Calculated transverse speed of sound, density, Young's modulus and bulk modulus for crystals of space group Pmmm that contain ruthenium

In this experiment 16 crystals of space group Pmmm that contain ruthenium were calculated with MACE-MPA-0 in MACE 0.3.16, and their transverse speed of sound, density, Young's modulus and bulk modulus are set out below.

| crystal | transverse speed of sound (km/s) | density (g/cm³) | Young's modulus (GPa) | bulk modulus (GPa) |
|---|---|---|---|---|
| TaNbRu2 | 2.23 | 12.329 | 168 | 214 |
| Ta3NbRu4 | 2.24 | 13.336 | 181 | 211 |
| CoAgPtRu | 2.48 | 13.227 | 214 | 192 |
| CoAgRu2 | 2.50 | 10.800 | 180 | 177 |
| NbCoRuMo | 2.52 | 9.942 | 173 | 225 |
| MnPd2Pt2Ru3 | 2.88 | 13.780 | 295 | 234 |
| TiCoPtRu | 2.96 | 12.079 | 273 | 221 |
| NiPtRu2 | 2.98 | 13.823 | 320 | 270 |
| CoNiPtRu | 2.99 | 13.222 | 306 | 246 |
| TaCoIrRu | 3.04 | 15.681 | 375 | 298 |
| NbCoIrRu | 3.11 | 13.084 | 330 | 280 |
| Ni2RuMo | 3.14 | 10.107 | 264 | 255 |
| BaSrZrRuO6 | 3.34 | 6.046 | 177 | 158 |
| CoIrRuW | 3.37 | 16.316 | 466 | 321 |
| MnFe2Ni7Ru2 | 3.41 | 9.134 | 273 | 207 |
| Al6CoRh3Ru2 | 4.04 | 7.644 | 309 | 199 |

No crystal in the table exceeds CoIrRuW in density (16.316 g/cm³), and none falls below BaSrZrRuO6 (6.046 g/cm³). The bulk modulus and the density broadly go together: crystals whose bulk modulus is higher mostly have a higher density. An exception is NbCoRuMo: its bulk modulus is higher than that of CoAgPtRu (225 GPa against 192 GPa), yet its density is lower (9.942 g/cm³ against 13.227 g/cm³). Similar values of bulk modulus need not imply similar values of density: Ta3NbRu4 and MnFe2Ni7Ru2 have 211 GPa and 207 GPa, but 13.336 g/cm³ and 9.134 g/cm³.